Collected here are the formation energy, density of states near the Fermi level, mean nearest-neighbour distance and band gap of 6 crystals of space group I-4m2. None of the values is taken from experiment, since each was obtained in a PBE+D3(BJ) calculation with CP2K.

| crystal | formation energy (eV/atom) | DOS within 0.2 eV of the Fermi level (states/eV per atom) | mean nearest-neighbour distance (Å) | band gap (eV) |
|---|---|---|---|---|
| AlGa2AsN2 | −0.5199 | 0.063 | 2.0493 | 0.000 |
| Ga2InAsN2 | −0.0933 | 0.129 | 2.1388 | 0.000 |
| Ga2SbAsN2 | 0.2591 | 0.293 | 2.2087 | 0.000 |
| GaSb2AsP2 | 0.1572 | 0.243 | 2.5339 | 0.000 |
| AlSb2As3 | 0.1557 | 0.302 | 2.6116 | 0.000 |
| LaGaAs | −0.8865 | 0.274 | 2.7285 | 0.000 |

Crystals with a larger mean nearest-neighbour distance tend to have a higher density of states near the Fermi level as well, although the trend is not strict. An exception to the trend appears when GaSb2AsP2 is compared with Ga2SbAsN2. The mean nearest-neighbour distance of GaSb2AsP2, 2.5339 Å, is larger than that of Ga2SbAsN2, 2.2087 Å, and still its density of states near the Fermi level is lower, 0.243 states/eV per atom against 0.293 states/eV per atom.